### Point defects in crystals that contain hafnium: calculated defect formation energy, maximum atomic spin moment and maximum gap near the Fermi level

We calculated the defect formation energy, maximum atomic spin moment and maximum gap near the Fermi level of 7 point defects in crystals that contain hafnium with PBE in Quantum ESPRESSO 7.5. The results are collected in the table below.

\begin{tabular}{lrrrrr}
\hline
crystal & crystal structure & defect & defect formation energy (eV) & max. spin moment of an atom (μB) & max. gap near the Fermi level (eV) \\
\hline
ZrHfO4 & I4\_1/a & Hf vacancy, cell of 23 atoms & 16.3 & 0.6 & 3.81 \\
ZrHf2TiO8 & I-42m & Hf vacancy, cell of 23 atoms & 14.7 & 0.5 & 2.73 \\
HfTiO4 & Pmn2\_1 & Ti vacancy, cell of 23 atoms & 15.3 & 0.6 & 2.15 \\
HfSn3O8 & Pmmm & Sn vacancy (site 3 of 3), cell of 23 atoms & 11.5 & 0.6 & 1.43 \\
Zr3Hf3N8 & Imm2 & Hf vacancy (6-fold site), cell of 27 atoms & 11.1 & 0.3 & 0.80 \\
HfSiC2 & R3m & Si vacancy, cell of 27 atoms & 6.4 & 0.2 & 0.55 \\
HfTiS4 & Pc & Ti interstitial, cell of 25 atoms & -1.5 & 0.4 & 0.48 \\
\hline
\end{tabular}

As a rule of thumb for this table, the larger the maximum gap near the Fermi level, the higher the defect formation energy. Not every pair of crystals follows it. The Hf vacancy in ZrHf2TiO8 and the Ti vacancy in HfTiO4 do not follow this tendency. The Hf vacancy in ZrHf2TiO8 has the larger maximum gap near the Fermi level (2.73 eV against 2.15 eV), but its defect formation energy is lower (14.7 eV against 15.3 eV). Averaged over the 4 crystals that contain oxygen, the maximum gap near the Fermi level is 2.53 eV. Averaged over the rest, it is 0.61 eV. The defects are neutral, and their energies are for atoms exchanged with the pure elements.